**Table of work function and density of states near the Fermi level for films with (100) faces**

Listed here are 13 films with (100) faces with their work function and density of states near the Fermi level, calculated at the PBE+rVV10L level using VASP. The crystal structures were relaxed beforehand with a different method, PBE.

```
crystal        crystal structure                     film  work function (eV)  DOS within 0.2 eV of the Fermi level (states/eV per atom)
TiMo(100)                   Cmmm                   14.3 Å                 3.8                                                        1.3
SrPd2As2(100)             I4/mmm                    4.4 Å                 3.9                                                        0.4
LaIrGe3(100)                I4mm                   11.2 Å                 4.0                                                        0.4
YNi2B2C(100)              I4/mmm                    7.1 Å                 4.2                                                        0.5
SiSn(100)                      –  11 Å, Si at the surface                 4.4                                                        0.4
TiVSi3Ge(100)                 C2                    8.3 Å                 4.4                                                        0.7
Al4CuRu(100)              P4/nmm                    6.2 Å                 4.4                                                        0.5
TiGa3(100)                I4/mmm                    7.6 Å                 4.4                                                        0.8
NiRuGe2(100)                P2_1                    4.8 Å                 4.5                                                        0.4
RuWN(100)                 P4/nmm                    4.2 Å                 4.7                                                        0.7
PdPtSi2(100)              Pmn2_1                    7.1 Å                 4.8                                                        0.4
PtGe(100)                   Pnma                    8.7 Å                 4.9                                                        0.5
WP(100)                     Pnma                   11.5 Å                 5.0                                                        0.5
```

Of the crystals in the table, WP(100) has the largest work function (5.0 eV) and TiMo(100) the smallest (3.8 eV). No clear trend links the densities of states near the Fermi level in the table to the work functions.